# A table of energy above the bulk, mean nearest-neighbour distance and ionisation energy for sheets that contain antimony

Using VASP with PBE+D3(BJ), the energy above the bulk, mean nearest-neighbour distance and ionisation energy of 11 sheets that contain antimony were calculated, and they are listed in the following table.

| crystal | form | energy above the bulk (J/m²) | mean nearest-neighbour distance (Å) | ionisation energy (eV) |
|---|---|---|---|---|
| NaSbTeSe | single layer | 0.55 | 2.76 | 4.7 |
| SbAsTe2S | single layer | 0.45 | 2.83 | 4.8 |
| Sb4Te5Se | single layer | 0.45 | 2.99 | 4.9 |
| Sb6Te8S | single layer | 0.44 | 2.98 | 4.9 |
| Sb2Se3 | 4 layers | 0.55 | 2.68 | 5.0 |
| ScSbTe3 | single layer | 0.41 | 2.93 | 5.2 |
| Bi5SbTe9 | single layer | 0.45 | 3.06 | 5.3 |
| BiSbTeSe2 | single layer | 0.43 | 2.90 | 5.6 |
| BiSbSe3 | single layer | 0.41 | 2.86 | 5.7 |
| AgSbBr4 | 3 layers | 0.22 | 2.81 | 6.0 |
| BiSbBr6 | single layer | 0.18 | 2.84 | 6.8 |

As a tendency, the ionisation energy decreases as the energy above the bulk increases, so crystals with a higher energy above the bulk mostly show a lower ionisation energy. Sb2Se3 and SbAsTe2S break the pattern. The energy above the bulk is 0.55 J/m² for Sb2Se3 and 0.45 J/m² for SbAsTe2S, yet the ionisation energy of Sb2Se3, 5.0 eV, is higher than the 4.8 eV of SbAsTe2S. Bi5SbTe9 and Sb6Te8S form another exception: Bi5SbTe9 has the higher energy above the bulk (0.45 J/m² against 0.44 J/m²), but its ionisation energy of 5.3 eV is higher than the 4.9 eV of Sb6Te8S. For the 5 crystals that contain selenium, the mean energy above the bulk comes to 0.48 J/m². The remaining crystals have a mean of 0.36 J/m².